The table below lists mean nearest-neighbour distance and elastic constant C12 for 14 crystals that contain yttrium, calculated with MACE-MPA-0 in MACE 0.3.16.

| crystal | structure | mean nearest-neighbour distance (Å) | C12 (GPa) |
|---|---|---|---|
| YAlIn2N4 | I4/mmm | 2.1702 | 111 |
| Y2GaInO6 | R3 | 2.1028 | 137 |
| GdY3Ni4Sb4 | P-43m | 2.7624 | 53 |
| Y4P2O3 | P-6m2 | 2.4405 | 76 |
| YScSb | P4/nmm | 3.0921 | 61 |
| Y2PN | P4/mmm | 2.6636 | 73 |
| Y2In3N5 | R-3m | 2.3911 | 98 |
| LaYCu2Te2O2 | P4mm | 2.4869 | 46 |
| YTl3 | Cu3Au type | 3.3791 | 39 |
| YV2BiO8 | I-4 | 1.8664 | 112 |
| YZr2Ti | P3m1 | 3.0764 | 61 |
| YHf2TaO8 | I-4 | 2.0135 | 106 |
| YGaO3 | R3c | 2.0253 | 140 |
| YFeBC | P4mm | 1.8940 | 90 |

Crystals with a larger mean nearest-neighbour distance mostly have a lower elastic constant C12. An exception: YAlIn2N4 has a mean nearest-neighbour distance of 2.1702 Å against 1.8940 Å for YFeBC, so the larger value, but an elastic constant C12 of 111 GPa against 90 GPa, which is higher.